## Table of work function, density of states near the Fermi level and mean nearest-neighbour distance: sheets that contain titanium

The table below lists the work function, density of states near the Fermi level and mean nearest-neighbour distance of 7 sheets that contain titanium, as calculated with PBE in the unnamed code.

```
crystal     work function (eV)  DOS within 0.2 eV of the Fermi level (states/eV per atom)  mean nearest-neighbour distance (Å)
TiNbS4                   6.125                                                        0.5                                 2.47
TiTe2                    4.856                                                        0.5                                 2.78
Ti2Se3S                  5.409                                                        0.2                                 2.50
TiSe2                    5.354                                                        0.3                                 2.56
TiTaMo2Se8               5.451                                                        0.6                                 2.55
TiTa4S10                 5.953                                                        0.7                                 2.46
TiSnS4                   6.134                                                        0.1                                 2.49
```

On the whole, the work function is smaller where the mean nearest-neighbour distance is larger, though the tendency is not without exceptions. An exception is TiSnS4: its mean nearest-neighbour distance is larger than that of TiTa4S10 (2.49 Å against 2.46 Å), yet its work function is larger (6.134 eV against 5.953 eV). The mean nearest-neighbour distance ranges from 2.46 Å for TiTa4S10 to 2.78 Å for TiTe2.